The table below lists the substitution energy and distance to the site's neighbours of 11 point defects in crystals that contain iridium, calculated with PBEsol in VASP 6.6.1.

<table>
<tr><th>crystal</th><th>crystal structure</th><th>defect</th><th>substitution energy (eV)</th><th>mean distance to neighbours (Å)</th></tr>
<tr><td>IrRuO4</td><td>P-42_1m</td><td>Al-doped, cell of 24 atoms</td><td>−4.510</td><td>1.9118</td></tr>
<tr><td>Ir3W</td><td>P6_3/mmc</td><td>Ta-doped, cell of 24 atoms</td><td>−1.361</td><td>2.7447</td></tr>
<tr><td>PtIr</td><td>Pmmn</td><td>Cu-doped, cell of 32 atoms</td><td>−0.077</td><td>2.7181</td></tr>
<tr><td>Rh2IrSn</td><td>I4/mmm</td><td>Ru-doped, cell of 32 atoms</td><td>0.030</td><td>2.7599</td></tr>
<tr><td>LiIr</td><td>WC type</td><td>Co-doped, cell of 36 atoms</td><td>0.689</td><td>2.6311</td></tr>
<tr><td>Zn11Ir2</td><td>I-43m</td><td>Ru-doped, cell of 26 atoms</td><td>0.722</td><td>2.6330</td></tr>
<tr><td>IrRu5</td><td>R32</td><td>Cu-doped, cell of 24 atoms</td><td>1.284</td><td>2.6605</td></tr>
<tr><td>AlIr</td><td>CsCl type</td><td>Si-doped, cell of 32 atoms</td><td>1.329</td><td>2.5473</td></tr>
<tr><td>Al2CuIr</td><td>Cmme</td><td>In-doped, +1.2% biaxial strain in the (010) plane, cell of 32 atoms</td><td>1.702</td><td>2.7648</td></tr>
<tr><td>TiIrO4</td><td>Cmmm</td><td>Cl-doped, cell of 24 atoms</td><td>2.049</td><td>2.3458</td></tr>
<tr><td>RhIr3O8</td><td>Cmmm</td><td>P-doped, cell of 24 atoms</td><td>2.587</td><td>2.1207</td></tr>
</table>

Of all entries, In-doped Al2CuIr has the largest distance to the site's neighbours (2.7648 Å) and Al-doped IrRuO4 the smallest (1.9118 Å). Plotting the distance to the site's neighbours against the substitution energy for these entries gives no recognizable trend.

All defects are taken as neutral. Their energies are given for exchange of atoms with the pure elements.